# Computed values of mean nearest-neighbour distance, ionisation energy and electron affinity for films that contain bismuth

The table below lists the mean nearest-neighbour distance, ionisation energy and electron affinity of 6 films that contain bismuth, all calculated with PBE in Quantum ESPRESSO.

| crystal | crystal structure | film | mean nearest-neighbour distance (Å) | ionisation energy (eV) | electron affinity (eV) |
|---|---|---|---|---|---|
| NbSi2BiO8(100) | I-4m2 | 3.4 Å | 1.719 | 6.6 | 5.314 |
| CuBiSCl2(100) | Cmcm | 4.0 Å | 2.468 | 6.0 | 4.447 |
| BiSb(010) | P2_1/m | 11.2 Å | 2.914 | 4.5 | 4.306 |
| InBi(110) | zinc blende | 7.3 Å | 2.959 | 4.2 | 4.081 |
| TaSi2BiO8(100) | I-4m2 | 6.9 Å | 1.731 | 6.7 | 3.904 |
| Ba2TaBiO6(010) | C2/m | 9.1 Å | 2.149 | 4.5 | 3.483 |

Crystals with a larger mean nearest-neighbour distance tend to have a lower ionisation energy, although the trend is not strict. One exception is worth pointing out: CuBiSCl2(100) has a larger mean nearest-neighbour distance than Ba2TaBiO6(010) (2.468 Å against 2.149 Å), but its ionisation energy is higher, 6.0 eV compared with 4.5 eV. Taking the mean ionisation energy of the 3 crystals that contain oxygen gives 5.9 eV, and the same mean for all the others gives 4.9 eV.